Table of crystals that contain scandium with band gaps

For 13 crystals that contain scandium I calculated the band gaps with PBEsol, using SIESTA, and collected the results in the table below. Before these calculations, the structures had been relaxed with a different method, r2SCAN. Only the mean atomic mass is not a result of the calculations, since it is just the formula weight divided by the number of atoms.

| crystal | structure | band gap (eV) | mean atomic mass (u) |
|---|---|---|---|
| YScBN3 | Imm2 | 0.76 | 31.12 |
| MgSc2O4 | I4/mmm | 2.44 | 25.46 |
| Sc2AlInN4 | P4mm | 0.19 | 35.97 |
| MgSc | CsCl type | 0.00 | 34.63 |
| Sc2AlN3 | I4/mmm | 0.17 | 26.49 |
| Sc6As2S | C2/m | 0.00 | 50.18 |
| Y3Sc4N7 | C2/m | 0.00 | 38.90 |
| ScNbSiGeO8 | I-4m2 | 2.95 | 30.55 |
| Sc5Sn3 | P6_3/mcm | 0.00 | 72.61 |
| YSc2AlO6 | R-3 | 4.30 | 30.18 |
| Ca3Sc2HfO9 | P-3m1 | 0.00 | 35.51 |
| YSc2InN4 | P4mm | 0.31 | 43.71 |
| Sc2AsTe | R-3m | 0.00 | 73.11 |

Looking down the columns, crystals with a larger band gap usually show a lower mean atomic mass. Compare YSc2InN4 with MgSc. Although YSc2InN4 has the larger band gap, 0.31 eV against 0.00 eV, its mean atomic mass of 43.71 u is higher than that of MgSc, 34.63 u. Splitting the table helps here: 4 crystals contain oxygen, with a mean band gap of 2.42 eV, while the others average 0.16 eV. Expect the PBEsol band gaps to be somewhat smaller than measured ones. Bear in mind that some of these crystals exist only on paper, and calculations of this kind cannot tell whether all of them can be made.